# Crystals of space group R3m that contain chlorine and their volume per atom and density

The volume per atom and density given below for 11 crystals of space group R3m that contain chlorine were obtained from PBE calculations performed with VASP 6.6.1. Unlike the other columns, the mean atomic mass is obtained from the formula alone and not from the calculations.

```
crystal,mean atomic mass (u),volume per atom (Å³),density (g/cm³)
SnBrCl3,60.99,30.77,3.292
Zn2Cl,55.40,24.89,3.696
H3ClO,10.89,14.22,1.272
AgCl,71.66,21.92,5.429
CsCl,84.18,37.04,3.773
LiCl,21.20,20.73,1.698
Cl,35.45,48.28,1.219
Si4Cl,29.56,20.33,2.414
ZrBrCl3,55.50,51.83,1.778
TaCl3F,61.26,21.55,4.720
WH3Cl4,41.08,24.48,2.787
```

Across the table, the density is highest for AgCl (5.429 g/cm³) and lowest for Cl (1.219 g/cm³). There is a broad tendency for the mean atomic mass to increase with the density: entries with a higher density mostly show a higher mean atomic mass. LiCl and Cl provide a counterexample. The density of LiCl is higher (1.698 g/cm³ against 1.219 g/cm³), but the mean atomic mass of LiCl is lower (21.20 u against 35.45 u). The volume per atom is 48.28 Å³ for Cl and 20.73 Å³ for LiCl. This difference outweighs the heavier atoms of Cl, which is why Cl is the less dense crystal, density being the ratio of mean atomic mass to volume per atom.